The band gaps of 11 crystals that contain beryllium in this table come from LDA calculations in Elk. Before these calculations, each structure was relaxed with PBEsol. The atomic mass column is taken from the chemical formula alone.

| crystal | structure | band gap (eV) | mean atomic mass (u) |
|---|---|---|---|
| BeSnS2 | P-4m2 | 0.0 | 48.0 |
| Be4GaRe | F-43m | 0.0 | 48.7 |
| BeCd2Te2Se | P3m1 | 0.4 | 94.7 |
| BeSe | NiAs type | 0.5 | 44.0 |
| BeTe | wurtzite | 2.2 | 68.3 |
| ZnBeS2 | P-4m2 | 2.9 | 34.6 |
| BeS | zinc blende | 2.9 | 20.5 |
| BeO | zinc blende | 6.7 | 12.5 |
| BeO | P4_2/mnm | 7.1 | 12.5 |
| BeO | wurtzite | 7.6 | 12.5 |
| BeO | rock salt | 8.3 | 12.5 |

The mean atomic mass and the band gap tend to move in opposite directions: a higher mean atomic mass mostly comes with a smaller band gap. The trend fails for BeTe against BeSnS2. Mean atomic mass: 68.3 u and 48.0 u. Band gap: 2.2 eV and 0.0 eV. So BeTe has the higher mean atomic mass, yet its band gap is larger. The 4 crystals that contain oxygen have a mean band gap of 7.4 eV, the others one of 1.3 eV. As usual for LDA, the calculated band gaps are likely smaller than measured values.